Below are 11 crystals that contain nitrogen with their effective hole mass, effective electron mass and minimum direct gap, all computed at the optB88-vdW level using CP2K 2026.2. The structures had been relaxed beforehand with r2SCAN.

| crystal | hole mass (mₑ) | electron mass (mₑ) | minimum direct gap (eV) |
|---|---|---|---|
| NaCNO (R3m) | 2.387 | 0.64 | 4.616 |
| Sc4InN5 (I4/m) | 0.446 | 0.55 | 1.492 |
| Si4GeSnN8 (Pm) | 1.289 | 0.43 | 3.142 |
| Sc5InN6 (C2/m) | 0.382 | 0.31 | 0.602 |
| AlGa2N3 (Immm) | 0.586 | 0.28 | 1.319 |
| YAlGa2N4 (I-4) | 1.759 | 0.26 | 2.525 |
| AlGa4N5 (R3m) | 0.453 | 0.19 | 2.054 |
| ScGaIn4N6 (Cm) | 0.388 | 0.14 | 0.902 |
| Al2GaIn3N6 (P3m1) | 0.316 | 0.10 | 0.317 |
| GaIn4BN6 (Cm) | 0.238 | 0.09 | 0.606 |
| AlGaIn4N6 (Cm) | 0.261 | 0.08 | 0.645 |

Of all entries, NaCNO has the largest minimum direct gap, at 4.616 eV, and Al2GaIn3N6 the smallest, at 0.317 eV. Crystals with a larger effective hole mass tend to have a larger minimum direct gap as well.

Compare Sc5InN6 and AlGaIn4N6: Sc5InN6 has the larger effective hole mass, 0.382 mₑ against 0.261 mₑ, yet its minimum direct gap of 0.602 eV is smaller than the 0.645 eV found for AlGaIn4N6. A further case is Al2GaIn3N6 against GaIn4BN6. With 0.316 mₑ, Al2GaIn3N6 has the larger effective hole mass (against 0.238 mₑ), but its minimum direct gap is smaller, at 0.317 eV compared with 0.606 eV. Averaged over the 6 entries that contain indium, the minimum direct gap is 0.761 eV. For the rest it is 2.731 eV. Whether every one of these crystals can actually be made is not settled by such calculations. Some of them exist only on paper.